The table below gives the work function and density of states near the Fermi level of 10 films that contain tin, calculated with PBE in SIESTA 5.4.2. These calculations start from structures that had already been relaxed with PBEsol.

\begin{tabular}{lrrrr}
\hline
crystal & crystal structure & film & work function (eV) & DOS within 0.2 eV of the Fermi level (states/eV per atom) \\
\hline
Rh2IrSn(100) & I4/mmm & 7.9 Å & 4.668 & 0.89 \\
NiCu2Sn(100) & Pmn2\_1 & 6.4 Å & 4.512 & 0.53 \\
CuAu2Sn(110) & P4mm & 7.5 Å & 4.478 & 0.35 \\
CuAg2Sn(010) & P2\_1/m & 4.6 Å & 4.305 & 0.49 \\
MnCu2Sn(100) & Ama2 & 8.5 Å & 4.240 & 0.71 \\
Ni3Ag2Sn2(001) & C2/m & 10.0 Å & 4.006 & 0.64 \\
Ti2Sn(11-20) & P6\_3/mmc & 9.4 Å & 3.978 & 0.92 \\
CoCu3Sn4(10-10) & P-3m1 & 7.0 Å & 3.971 & 0.70 \\
TiCo2Sn(110) & Heusler & 4.2 Å & 3.859 & 0.91 \\
SrSnP(100) & – & 9 Å, Sn at the surface & 2.888 & 0.34 \\
\hline
\end{tabular}

Of all entries, SrSnP(100) shows the smallest work function, 2.888 eV, while Rh2IrSn(100) shows the largest, 4.668 eV. The work function does not follow the density of states near the Fermi level in any clear way across this set.